### The band gaps of crystals of space group P-43m

For 7 crystals of space group P-43m, the band gaps were calculated with HSE06@PBE in GPAW 26.7.0. The values are collected in the following table. Before these calculations, all structures were relaxed with PBE. The mean atomic mass follows from the chemical formula, so it does not depend on the calculations.

| crystal | mean atomic mass (u) | band gap (eV) |
|---|---|---|
| Rb4SeS4 | 61.0 | 1.87 |
| SnC7 | 25.3 | 2.41 |
| GeC7 | 19.6 | 3.46 |
| SiGeC4N8 | 18.6 | 5.54 |
| SiC7 | 14.0 | 3.74 |
| KLi7O4 | 12.6 | 5.45 |
| NaLi7O4 | 11.3 | 6.05 |

The mean atomic mass and the band gap tend to move in opposite directions: where the mean atomic mass is higher, the band gap is mostly smaller. One counterexample is SiGeC4N8, whose mean atomic mass of 18.6 u is higher than that of SiC7 (14.0 u). Its band gap of 5.54 eV is nevertheless larger than the 3.74 eV found for SiC7. When one element is exchanged for the next member further down its group, as in SiC7 3.74 eV, GeC7 3.46 eV, SnC7 2.41 eV, the band gap drops each time. With 6.05 eV, the band gap of NaLi7O4 is the largest in the table. That of Rb4SeS4, 1.87 eV, is the smallest.